### Computed Grüneisen parameter, minimum optical phonon frequency, Young's modulus and Debye temperature for crystals that contain molybdenum

The table below lists the Grüneisen parameter, minimum optical phonon frequency, Young's modulus and Debye temperature of 12 crystals that contain molybdenum. All values were calculated with PET-OMAD-S in UPET.

| crystal | Grüneisen parameter at 300 K | min. optical phonon at Γ (cm⁻¹) | Young's modulus (GPa) | elastic Debye temperature (K) |
|---|---|---|---|---|
| MoSiGe (I4mm) | 1.8 | 200.2 | 339.2 | 582.4 |
| MoGe2 (I4/mmm) | 1.9 | 187.1 | 303.1 | 500.7 |
| AlMoB (Cmcm) | 1.6 | 180.3 | 343.3 | 683.1 |
| MoP (Pnma) | 1.4 | 175.8 | 296.5 | 544.6 |
| AlMo3 (Pm-3n) | 1.7 | 164.1 | 334.5 | 523.8 |
| ZrMoSi (Pnma) | 1.5 | 134.4 | 264.3 | 498.0 |
| TaRuWMo (F-43m) | 2.1 | 132.3 | 269.1 | 346.7 |
| HfMoC2 (P-3m1) | 2.4 | 115.1 | 381.6 | 549.8 |
| TaNbMo2 (P4/mmm) | 1.8 | 110.6 | 151.4 | 285.1 |
| CaMoO4 (I4_1/a) | 1.4 | 104.3 | 92.2 | 405.7 |
| BaMoO4 (I4_1/a) | 1.3 | 74.2 | 63.3 | 286.9 |
| CaMoS4 (I4_1/a) | 1.3 | 37.1 | 39.6 | 253.0 |

For ZrMoSi and TaRuWMo, the Young's modulus nearly coincided (264.3 GPa against 269.1 GPa), but the Grüneisen parameter did not (1.5 against 2.1). On the whole, the Grüneisen parameter increased with the Young's modulus, so that crystals with a higher Young's modulus mostly had a larger Grüneisen parameter.

This did not hold for AlMoB and TaRuWMo. The Young's modulus of AlMoB, 343.3 GPa, exceeded that of TaRuWMo, 269.1 GPa, but the Grüneisen parameter of AlMoB was smaller, at 1.6 against 2.1. The tendency was also broken by MoP, whose Young's modulus of 296.5 GPa was higher than the 151.4 GPa of TaNbMo2, even though its Grüneisen parameter was smaller, at 1.4 compared with 1.8 for TaNbMo2.